### Change in volume per atom and distance to the site's neighbours for a set of point defects in crystals that contain silicon

The table below lists the change in volume per atom and distance to the site's neighbours of 10 point defects in crystals that contain silicon, all calculated with revTPSS in VASP.

```
crystal    crystal structure                                           defect  change in volume (%)  mean distance to neighbours (Å)
Si5Ge6Sn                P3m1                                          16.7% C                  -8.8                            2.160
Hf2SiSnO8              I-4m2                       In-doped, cell of 48 atoms                   2.4                            2.020
ZnCdSiO4          I2_12_12_1                        P-doped, cell of 28 atoms                   4.0                            2.228
Pd2Si           antifluorite                       Au-doped, cell of 24 atoms                   1.0                            2.504
SiGe3                  P-6m2                       In-doped, cell of 32 atoms                   1.4                            2.547
SiGe2Sn                 P3m1                                           25% Bi                   2.3                            2.810
Ti2Si3C5                 R3m                                           25% In                   2.3                            2.197
SrSi2                 P4_132                                           25% Ba                   2.1                            3.337
SiGe6Sn5                P3m1                                         16.7% Sb                   4.7                            2.803
Si3Ge4Sn                Amm2  25% Bi, −2.4% biaxial strain in the (010) plane                   8.8                            2.744
```

Comparing the change in volume per atom with the distance to the site's neighbours row by row, no consistent pattern shows up. The distance to the site's neighbours is largest for SrSi2 with 25% Ba, at 3.337 Å, and smallest for In-doped Hf2SiSnO8, at 2.020 Å.